Crystals of two elements and their elastic constant C11, basal-plane Drude plasma energy, transverse speed of sound and elastic constant C12

The table below lists the elastic constant C11, basal-plane Drude plasma energy, transverse speed of sound and elastic constant C12 of 7 crystals of two elements, calculated with PBE in VASP.

| crystal | structure | C11 (GPa) | basal-plane Drude plasma energy (eV) | transverse speed of sound (km/s) | C12 (GPa) |
|---|---|---|---|---|---|
| ZrB2 | P6/mmm | 565.4 | 4.45 | 6.2 | 54 |
| CoPt | P4/mmm | 424.1 | 7.06 | 2.6 | 97 |
| NiMo | P4/mmm | 424.9 | 7.17 | 3.0 | 103 |
| AlNi | CsCl type | 204.8 | 7.19 | 3.5 | 136 |
| PdPt | P4/mmm | 313.2 | 7.51 | 1.9 | 140 |
| AlRu | CsCl type | 317.9 | 7.60 | 3.7 | 148 |
| CdAg | WC type | 87.1 | 8.79 | 1.5 | 59 |

Among these crystals, ZrB2 has the lowest basal-plane Drude plasma energy (4.45 eV) and CdAg the highest (8.79 eV). Where the basal-plane Drude plasma energy is higher, the elastic constant C11 is usually lower.

An exception is AlRu: its basal-plane Drude plasma energy is higher than that of AlNi (7.60 eV against 7.19 eV), yet its elastic constant C11 is higher (317.9 GPa against 204.8 GPa). A similar basal-plane Drude plasma energy does not mean a similar elastic constant C11. NiMo and AlNi have a basal-plane Drude plasma energy of 7.17 eV and 7.19 eV, but an elastic constant C11 of 424.9 GPa and 204.8 GPa.